The table lists the densities of 11 crystals of space group Pmn2_1 that contain germanium, calculated with r2SCAN in VASP. Unlike the other columns, the mean atomic mass is not calculated but taken from the formula.

```
crystal	density (g/cm³)	mean atomic mass (u)
PtRuSiGe	11.118	99.22
Ti2Pt2SiGe	10.685	97.77
TiPtSiGe	8.957	85.92
NiPdGe2	8.705	77.59
Fe4Co2SiGe	8.225	55.25
NiRuSiGe	8.064	65.12
Ti2Ag2SiGe	7.035	68.70
TiPdSiGe	6.985	63.75
TiNiSiGe	6.320	51.82
ZnCu2GeSe2S2	5.031	60.90
Li2CdGeS4	3.191	40.90
```

On the whole, the mean atomic mass is higher where the density is higher. Compare Fe4Co2SiGe with Ti2Ag2SiGe. The density of Fe4Co2SiGe is higher (8.225 g/cm³ against 7.035 g/cm³), while its mean atomic mass is lower (55.25 u against 68.70 u). Why is Ti2Ag2SiGe the less dense crystal when its atoms are heavier than those of Fe4Co2SiGe? The volume per atom decides it. It is 16.2 Å³ for Ti2Ag2SiGe and 11.2 Å³ for Fe4Co2SiGe, and since density is mean atomic mass over volume per atom, the larger volume wins.